**Computed formation energy and minimum optical phonon frequency of crystals of space group Imm2**

The table that follows gives calculated values of formation energy and minimum optical phonon frequency for 12 crystals of space group Imm2. All calculations were run in VASP with PBE.

| crystal | formation energy (eV/atom) | min. optical phonon at Γ (cm⁻¹) |
|---|---|---|
| Al2BAs2P | -0.234 | 89.26 |
| MgZnCdO3 | -1.678 | 81.34 |
| AlGaInP3 | -0.408 | 75.55 |
| Zn3Te2Se | -0.533 | 56.44 |
| SrZn2Si2 | -0.233 | 54.70 |
| Ga3Sb2As | -0.208 | 53.76 |
| GaIn2As3 | -0.266 | 50.47 |
| In5As3P2 | -0.234 | 48.71 |
| Ga5Sb4As | -0.188 | 47.77 |
| Ga2SbAs2P | -0.033 | 42.15 |
| AlGa3InSb5 | -0.137 | 35.48 |
| Hg5Te3Se2 | -0.174 | 16.79 |

Where the formation energy is higher, the minimum optical phonon frequency is usually lower. The tendency is not without exceptions. Thus Al2BAs2P has a higher formation energy than Zn3Te2Se (-0.234 eV/atom against -0.533 eV/atom), yet its minimum optical phonon frequency is higher: 89.26 cm⁻¹ compared with 56.44 cm⁻¹. Within this set, Ga2SbAs2P shows the highest formation energy and MgZnCdO3 the lowest. The 3 crystals that contain zinc have a mean formation energy of -0.815 eV/atom, compared with -0.209 eV/atom for the rest. Consider Al2BAs2P and SrZn2Si2. Their formation energy is practically the same, -0.234 eV/atom against -0.233 eV/atom, but their minimum optical phonon frequency is not, at 89.26 cm⁻¹ against 54.70 cm⁻¹.